**Computed Debye temperature and elastic constant C44: crystals of space group P-62m**

This table holds calculated Debye temperature and elastic constant C44 of 10 crystals of space group P-62m. Method: PET-OMat-S, program: UPET 0.3.1.

```
crystal	elastic Debye temperature (K)	C44 (GPa)
Zr3Ta3NiGe2	332	73.5
VPdSi	427	103.2
Li6CoSb2	255	6.4
CoPdSi	424	103.3
VNiSi	570	134.6
VPtSi	383	99.0
Zr6GaTe2	300	53.5
VIrSi	388	92.5
ZrTiSi	466	91.0
NbWSi	424	129.6
```

The highest Debye temperature belongs to VNiSi (570 K), the lowest to Li6CoSb2 (255 K). Where the Debye temperature is higher, the elastic constant C44 is usually higher too. The trend fails for ZrTiSi against CoPdSi. Debye temperature: 466 K and 424 K. Elastic constant C44: 91.0 GPa and 103.3 GPa. So ZrTiSi has the higher Debye temperature, yet its elastic constant C44 is lower. Replacing one element by the next in its group lowers the Debye temperature at each step: VNiSi 570 K, VPdSi 427 K, VPtSi 383 K.